# Computed minimum direct gaps for a set of crystals that contain sodium

Using GPAW 26.7.0 with HSE06@PBE, we calculated the minimum direct gaps of 9 crystals that contain sodium. The table summarizes the values. Before these calculations, the structures were relaxed with PBEsol. The mean atomic mass in the table is not a result of the calculations. It follows directly from the formula.

\begin{tabular}{lrrr}
\hline
crystal & structure & mean atomic mass (u) & minimum direct gap (eV) \\
\hline
Na6ICl5 & Cmmm & 37 & 5.70 \\
Na4SnS4 & P-42\_1c & 38 & 3.15 \\
Na5Br2Cl3 & Immm & 38 & 5.49 \\
KNaTaNbO6 & Pmmm & 43 & 3.75 \\
BaNaNbSnO6 & F-43m & 47 & 5.35 \\
K5NaSe3 & P-62m & 51 & 2.01 \\
NaBeSb & P6\_3/mmc & 51 & 2.14 \\
CsNaGeBr6 & F-43m & 79 & 1.21 \\
NaBiTeSe & R3m & 110 & 1.97 \\
\hline
\end{tabular}

The largest minimum direct gap in the table belongs to Na6ICl5 (5.70 eV), and the smallest belongs to CsNaGeBr6 (1.21 eV). In most cases, a larger minimum direct gap goes together with a lower mean atomic mass. Comparing BaNaNbSnO6 with Na4SnS4 shows an exception. The minimum direct gap of BaNaNbSnO6 is larger (5.35 eV against 3.15 eV), while its mean atomic mass is higher (47 u against 38 u).